**Crystals that contain arsenic compared by density and minimum optical phonon frequency**

Here are 9 crystals that contain arsenic with their density and minimum optical phonon frequency. The values come from PBE calculations run in GPAW 26.7.0. The mean atomic mass column comes straight from the formula, not from the calculations.

\begin{tabular}{lrrr}
\hline
crystal & density (g/cm³) & mean atomic mass (u) & min. optical phonon at Γ (cm⁻¹) \\
\hline
SrNbAsO6 (P312) & 4.644 & 39.0 & 36 \\
MgSiAs2 (I-42d) & 3.483 & 50.6 & 76 \\
Ag2SnAs2S6 (P-3) & 4.194 & 61.5 & 46 \\
In2AsN (P-4m2) & 6.025 & 79.6 & 69 \\
GaSbAs2 (R3m) & 4.700 & 85.3 & 28 \\
Ga3Sb2As (Imm2) & 5.239 & 87.9 & 55 \\
In4SbAs2P (Pm) & 5.245 & 95.2 & 42 \\
GaIn3Sb2As2 (P-4m2) & 5.378 & 100.9 & 42 \\
Y2Pt2SbAs (R3m) & 9.160 & 127.4 & 55 \\
\hline
\end{tabular}

As far as this table goes, the minimum optical phonon frequency doesn't follow the density in any consistent way.

Keep in mind that calculations like these don't tell you whether all of these crystals can actually be made. Some of them exist only on paper.